# Gap between filled and empty levels and defect formation energy of oxygen interstitials

This entry lists 17 oxygen interstitials together with their gap between filled and empty levels and defect formation energy, which I obtained from r2SCAN calculations in VASP 6.6.1.

| crystal | crystal structure | defect | gap between filled and empty levels (eV) | defect formation energy (eV) |
|---|---|---|---|---|
| TiZnO3 | R-3 | O interstitial, cell of 41 atoms | 3.224 | 1.944 |
| Si3SnO8 | Cmmm | O interstitial, cell of 25 atoms | 4.429 | 2.922 |
| ThSiO4 | I4_1/amd | O interstitial, cell of 37 atoms | 4.968 | 1.601 |
| SnSiO4 | C222_1 | O interstitial, cell of 25 atoms | 3.129 | 1.580 |
| SiO2 | P4_2/mnm | O interstitial, cell of 25 atoms | 6.257 | 5.876 |
| Sc4AlN5 | R-3m | O interstitial, cell of 41 atoms | 0.439 | 0.766 |
| K2MoO4 | spinel | O interstitial, cell of 29 atoms | 3.518 | 1.101 |
| MgZnO2 | R3m | O interstitial, cell of 29 atoms | 2.385 | 1.478 |
| MgZn2CdO4 | Pm | O interstitial, cell of 33 atoms | 1.397 | 1.288 |
| MgSiP2O8 | Amm2 | O interstitial, cell of 25 atoms | 1.659 | 3.057 |
| K2PtC2 | P-3m1 | O interstitial, cell of 31 atoms | 0.636 | -0.620 |
| NaMgF3 | Pnma | O interstitial, cell of 41 atoms | 4.365 | 3.223 |
| Ga2InAs3 | Pm | O interstitial, cell of 25 atoms | 0.529 | -0.965 |
| BaS2 | C2/c | O interstitial, cell of 25 atoms | 1.770 | -1.220 |
| Be4CdSe2S3 | R3m | O interstitial, cell of 31 atoms | 1.968 | -0.962 |
| MgSb2O6 | P4_2/mnm | O interstitial, cell of 37 atoms | 2.158 | 2.414 |
| SrZnSbF | P4/nmm | O interstitial, cell of 33 atoms | 0.671 | -2.062 |

The O interstitial in SiO2 has the largest gap between filled and empty levels in the table, 6.257 eV, and the O interstitial in Sc4AlN5 the smallest, 0.439 eV. On the whole, the defect formation energy is higher where the gap between filled and empty levels is larger. Compare the O interstitial in K2MoO4 with the O interstitial in MgSiP2O8: the first has the larger gap between filled and empty levels (3.518 eV against 1.659 eV) and still the lower defect formation energy (1.101 eV against 3.057 eV). The O interstitial in BaS2 and the O interstitial in Sc4AlN5 are another exception: the O interstitial in BaS2 has the larger gap between filled and empty levels (1.770 eV against 0.439 eV), yet its defect formation energy is lower (-1.220 eV against 0.766 eV). Mean gap between filled and empty levels: 4.088 eV over the 5 crystals that contain silicon, 1.922 eV over the rest.

I treat the defects as neutral and give their energies for atoms exchanged with the pure elements.